### Results for crystals of space group C2/m: formation energy and mean nearest-neighbour distance

For 9 crystals of space group C2/m, the formation energy and mean nearest-neighbour distance were computed at the PBEsol level in VASP 6.6.1 and are listed here.

| crystal | formation energy (eV/atom) | mean nearest-neighbour distance (Å) |
|---|---|---|
| SrCaCo4As4 | -0.6403 | 2.464 |
| VO2 | -2.4707 | 1.805 |
| LiInO | -1.1099 | 1.978 |
| Hf2Ti3O10 | -3.1734 | 2.023 |
| Ta2As3 | -0.3884 | 2.567 |
| TaAs2 | -0.5201 | 2.595 |
| Ge5Sn2Te7 | -0.1339 | 2.954 |
| WMo5 | -0.0053 | 2.713 |
| Al4GeO8 | -2.8151 | 1.801 |

WMo5 came out with the highest formation energy, -0.0053 eV/atom, while Hf2Ti3O10 had the lowest formation energy, -3.1734 eV/atom. In most cases, the crystals with the higher formation energy also showed the larger mean nearest-neighbour distance. An exception to this was found in VO2 compared with Hf2Ti3O10: -2.4707 eV/atom against -3.1734 eV/atom for the formation energy, which is higher for VO2, but 1.805 Å against 2.023 Å for the mean nearest-neighbour distance, which is smaller for VO2.